Calculations with PBEsol in the unnamed plane-wave code gave the density, formation energy and band gap of 11 crystals of space group P2. The table shows the results.

\begin{tabular}{lrrr}
\hline
crystal & density (g/cm³) & formation energy (eV/atom) & band gap (eV) \\
\hline
GeSn7Sb4 & 7.226 & 0.0281 & 0.00 \\
Ge2Sb & 6.846 & 0.1822 & 0.00 \\
MnFe3Ni7Pt5 & 13.528 & -0.1625 & 0.00 \\
NiCu2Ag & 9.786 & 0.1422 & 0.00 \\
ZrTaNbSi6 & 6.604 & -0.6355 & 0.00 \\
Na6WPbO8 & 5.405 & -1.7363 & 1.83 \\
Na6WSnO8 & 4.814 & -1.8884 & 2.65 \\
Na6WGeO8 & 4.607 & -1.8877 & 3.04 \\
Na6WSiO8 & 4.232 & -2.0596 & 3.06 \\
TaNbIn2O8 & 7.247 & -2.3595 & 3.38 \\
GeCO4 & 4.054 & -1.2780 & 3.80 \\
\hline
\end{tabular}

Along Na6WSiO8 3.06 eV, Na6WGeO8 3.04 eV, Na6WSnO8 2.65 eV, Na6WPbO8 1.83 eV, only one element is replaced, each time by the next one down its group. Each step lowers the band gap. The formation energy tends to fall as the band gap rises. When the band gap is larger, the formation energy is mostly lower. GeCO4 and Na6WSnO8 break the pattern. The band gap is 3.80 eV for GeCO4 and 2.65 eV for Na6WSnO8. The formation energy is −1.2780 eV/atom for GeCO4 and −1.8884 eV/atom for Na6WSnO8, so that of GeCO4 is higher. Calculated with PBEsol, band gaps tend to be smaller than measured values. These calculations do not show whether all of these crystals can be made. Some exist only on paper.